Computed ionisation energy, band gap and electron affinity of films that contain arsenic

This table collects calculated values of ionisation energy, band gap and electron affinity for 10 films that contain arsenic. The calculations used LAK as implemented in VASP. Before these calculations, the structures were relaxed with PBEsol.

```
crystal            crystal structure    film  ionisation energy (eV)  band gap (eV)  electron affinity (eV)
Mg2AsCl(11-20)                   R3m   4.4 Å                    5.58            2.0                    3.54
BAs(110)                 zinc blende   6.8 Å                    5.53            0.9                    4.65
GaIn4As2P3(11-20)                R3m   8.3 Å                    5.44            1.7                    3.75
AlGaInAs3(11-20)                P3m1   8.2 Å                    5.37            1.5                    3.83
Ga3In2As3P2(010)                Imm2   4.1 Å                    5.14            1.6                    3.58
Ga5Sb2As2P(11-20)                R3m   8.2 Å                    5.02            1.2                    3.86
AlGa2SbAs2(010)                 Imm2  10.3 Å                    4.95            0.9                    4.01
In3Sb2As(100)                  I-4m2   4.5 Å                    4.90            1.2                    3.73
Al3BiAs2(100)                  I-4m2   4.2 Å                    4.72            1.3                    3.38
NaBeAs(11-20)               P6_3/mmc   5.7 Å                    4.68            1.6                    3.09
```

Similar electron affinities need not mean similar band gaps. For GaIn4As2P3(11-20) and In3Sb2As(100) the electron affinity is 3.75 eV and 3.73 eV, while the band gap is 1.7 eV and 1.2 eV. The band gap mostly falls as the electron affinity rises. GaIn4As2P3(11-20) and Al3BiAs2(100) form an exception. The electron affinity of GaIn4As2P3(11-20) (3.75 eV) is larger than that of Al3BiAs2(100) (3.38 eV). Even so, the band gap of GaIn4As2P3(11-20) (1.7 eV) is larger than that of Al3BiAs2(100) (1.3 eV). The tendency also fails for Mg2AsCl(11-20) and NaBeAs(11-20). The electron affinity is larger for Mg2AsCl(11-20) (3.54 eV) than for NaBeAs(11-20) (3.09 eV). The band gap, by contrast, is larger for Mg2AsCl(11-20) (2.0 eV) than for NaBeAs(11-20) (1.6 eV). A mean band gap of 1.1 eV holds for the 3 crystals that contain antimony. The rest have a mean of 1.5 eV.